Table of mean nearest-neighbour distance and density of states near the Fermi level for films that contain arsenic

The mean nearest-neighbour distance and density of states near the Fermi level given below were computed for 10 films that contain arsenic at the PBEsol level, with SIESTA used for all runs.

| crystal | crystal structure | film | mean nearest-neighbour distance (Å) | DOS within 0.2 eV of the Fermi level (states/eV per atom) |
|---|---|---|---|---|
| CaCo2SbAs(101) | – | 7 Å, Sb at the surface | 2.4337 | 0.884 |
| SrRu2As2(100) | I4/mmm | 8.3 Å | 2.5695 | 0.807 |
| CaCo2SiAs(101) | – | 7 Å, Si at the surface | 2.3263 | 0.787 |
| BaMn2AsP(101) | – | 7 Å, As at the surface | 2.4617 | 0.767 |
| NiAs(11-20) | – | 7 Å, Ni at the surface | 2.3368 | 0.643 |
| CaCo2AsP(101) | – | 7 Å, P at the surface | 2.3277 | 0.629 |
| KFe2As2(101) | I4/mmm | 3.6 Å | 2.5229 | 0.618 |
| NiAs2(001) | Pnnm | 7.1 Å | 2.2757 | 0.572 |
| RuAsN(100) | Pmn2_1 | 7.1 Å | 1.9545 | 0.567 |
| CuAsS(001) | Pnma | 8.2 Å | 2.2237 | 0.529 |

In terms of density of states near the Fermi level, CaCo2SbAs(101) comes out on top with 0.884 states/eV per atom, and CuAsS(001) at the bottom with 0.529 states/eV per atom. On the whole, density of states near the Fermi level increases along with mean nearest-neighbour distance: where the mean nearest-neighbour distance is larger, the density of states near the Fermi level is usually higher too.

Exceptions exist, such as KFe2As2(101) compared with CaCo2SiAs(101). The mean nearest-neighbour distance of KFe2As2(101) (2.5229 Å) is larger than that of CaCo2SiAs(101) (2.3263 Å), but its density of states near the Fermi level (0.618 states/eV per atom) is lower than 0.787 states/eV per atom. A pair with nearly identical mean nearest-neighbour distance is CaCo2SiAs(101) and CaCo2AsP(101), at 2.3263 Å and 2.3277 Å. Their values of density of states near the Fermi level, 0.787 states/eV per atom and 0.629 states/eV per atom, are quite different.